For 13 films that contain manganese we calculated the mean nearest-neighbour distance and surface energy with MACE-MPA-0 in MACE, and the results are in the table below.

```
crystal        crystal structure    film  mean nearest-neighbour distance (Å)  surface energy (J/m²)
VMnB2(010)                  Amm2   9.0 Å                                 1.96                   3.36
MnFe(110)                 P4/mmm   8.6 Å                                 2.46                   2.83
V2MnCo(110)               P4/mmm   8.1 Å                                 2.42                   2.28
MnCoSi(100)                 Pnma   5.6 Å                                 2.30                   2.22
MnAlGe(100)               P4/nmm   7.7 Å                                 2.48                   1.42
MnNiSb(110)         half-Heusler   4.2 Å                                 2.47                   1.06
YMnAs2(100)               P4/nmm   3.9 Å                                 2.57                   1.01
MnP4(010)                    P-1  16.1 Å                                 2.20                   0.76
MnBi(10-10)            NiAs type  11.2 Å                                 2.82                   0.72
LiMnS2(11-20)               R-3m   5.3 Å                                 2.37                   0.54
Sr2MnO4(001)              I4/mmm   6.3 Å                                 2.14                   0.53
Mn2As2O7(110)               C2/m  15.7 Å                                 1.79                   0.42
Na2MnCl4(010)               Pbam   6.0 Å                                 2.56                   0.25
```

MnBi(10-10) comes out with the largest mean nearest-neighbour distance, at 2.82 Å, while Mn2As2O7(110) has the smallest mean nearest-neighbour distance, at 1.79 Å. In this table the mean nearest-neighbour distance and the surface energy do not seem to be related in any clear way. MnFe(110) and MnNiSb(110) have nearly the same mean nearest-neighbour distance (2.46 Å and 2.47 Å), but clearly different surface energies (2.83 J/m² and 1.06 J/m²).